For 17 crystals of space group R-3, band gap and mean nearest-neighbour distance were calculated with PBEsol using GPAW. The results are given below. Mean atomic masses are obtained from the formulas, not from the calculations.

| crystal | band gap (eV) | mean atomic mass (u) | mean nearest-neighbour distance (Å) |
|---|---|---|---|
| CaLa2CrO6 | 0.000 | 46.59 | 2.039 |
| FeMo6Se8 | 0.000 | 84.22 | 2.494 |
| CaSnF6 | 5.713 | 34.10 | 2.008 |
| IrRu3Se8 | 0.000 | 93.93 | 2.451 |
| CaHgC2O6 | 2.176 | 36.07 | 1.505 |
| Cu2WSnO6 | 0.640 | 52.56 | 1.960 |
| NaMo6Se8 | 0.000 | 82.03 | 2.534 |
| TiTaAl10 | 0.000 | 41.55 | 2.743 |
| CaZnC2O6 | 4.041 | 22.55 | 1.478 |
| CaCdC2O6 | 3.552 | 27.25 | 1.497 |
| MgRuO3 | 0.000 | 34.67 | 1.986 |
| In2O3 | 1.199 | 55.53 | 2.122 |
| CrSnF6 | 0.000 | 35.59 | 1.959 |
| ZnWF6 | 0.000 | 45.40 | 1.972 |
| PdPt3As8 | 0.000 | 107.59 | 2.451 |
| YAlO3 | 4.771 | 32.78 | 1.971 |
| NaAsF6 | 5.302 | 26.49 | 1.833 |

The largest mean nearest-neighbour distance in the table belongs to TiTaAl10 (2.743 Å), the smallest to CaZnC2O6 (1.478 Å). The data show a tendency for a larger mean nearest-neighbour distance to go with a higher mean atomic mass. CaSnF6 and Cu2WSnO6 deviate from this tendency. CaSnF6 has the larger mean nearest-neighbour distance of the two (2.008 Å against 1.960 Å), yet its mean atomic mass is lower than that of Cu2WSnO6 (34.10 u against 52.56 u). Going down the group in the series CaZnC2O6 1.478 Å, CaCdC2O6 1.497 Å, CaHgC2O6 1.505 Å, the mean nearest-neighbour distance increases monotonically.